### Calculated mean nearest-neighbour distance and formation energy of crystals of three elements

Calculations with PBEsol in VASP were carried out for 16 crystals of three elements. The table gives the resulting mean nearest-neighbour distance and formation energy. The column for mean atomic mass requires no calculation of the kind described above. It is determined by the formula.

```
crystal                mean atomic mass (u)  mean nearest-neighbour distance (Å)  formation energy (eV/atom)
Si2SeS3 (C2)                             39                               2.1662                     −0.5950
Cu2AuSn (P4/mmm)                        111                               2.7631                     −0.0218
Ta2PtO6 (P4_2/mnm)                       73                               2.0008                     −2.1363
AlSb2P3 (Imm2)                           61                               2.5783                     −0.0332
Nb4P2O (P-6m2)                           64                               2.2563                     −0.9515
Nb6GaPt (Pm-3)                          103                               2.6119                     −0.3294
Si2Ge3C (P3m1)                           48                               2.1605                      0.3414
Sn8Te7S (Pmmm)                          117                               3.0605                     −0.2945
Zn4P2S (P4/mmm)                          51                               2.4528                     −0.0009
Zn2Sn3O5 (I4/mmm)                        57                               2.0737                     −1.1072
GdAl3Au (I4mm)                           87                               2.6140                     −0.6228
Nd2TeS2 (P-3m1)                          96                               2.8363                     −1.7975
Zn2SeS (C2/m)                            60                               2.5101                     −0.4674
Cu2AgSn (Pmm2)                           88                               2.7185                      0.0295
ZnGaSb (half-Heusler)                    86                               2.8046                      0.1790
Sn2Pb3O7 (Cmcm)                          81                               2.1701                     −1.4083
```

In most cases, a crystal with a higher mean atomic mass also has a larger mean nearest-neighbour distance. Ta2PtO6 and Zn4P2S run against this tendency. Ta2PtO6 has the higher mean atomic mass of the two (73 u against 51 u), yet its mean nearest-neighbour distance is smaller (2.0008 Å against 2.4528 Å). Of the crystals in the table, Sn8Te7S has the largest mean nearest-neighbour distance (3.0605 Å) and Ta2PtO6 the smallest (2.0008 Å).